### Crystals that contain zinc: elastic constant C13, elastic constant C11, maximum zone-centre phonon frequency without LO shift and elastic constant C12

We ran vdW-DF-C09 calculations in SIESTA 5.4.2 for 8 crystals that contain zinc. The table shows the resulting elastic constant C13, elastic constant C11, maximum zone-centre phonon frequency without LO shift and elastic constant C12.

```
crystal    structure  C13 (GPa)  C11 (GPa)  max. phonon at Γ, no LO shift (cm⁻¹)  C12 (GPa)
ZnCl2           R-3m      15.11       88.1                                263.44      28.32
Zn2AsI           R3m      17.67       92.0                                270.30      42.52
Sc2Zn2S5       P-3m1      26.79      147.8                                381.72      43.82
Li2ZnSnS4      I-42m      35.19       65.9                                417.09      48.57
Zn2TeSe         P3m1      42.82       94.4                                234.82      52.35
ZnNiBi2        P-3m1      54.70      124.4                                221.27      64.00
ScZnGe         P-62m      67.43      132.4                                244.56      71.97
ZnSiN2           R3m      94.54      316.7                                991.91     107.83
```

The table shows no clear link between elastic constant C11 and maximum zone-centre phonon frequency without LO shift. ZnSiN2 has the highest maximum zone-centre phonon frequency without LO shift here (991.91 cm⁻¹). ZnNiBi2 has the lowest (221.27 cm⁻¹).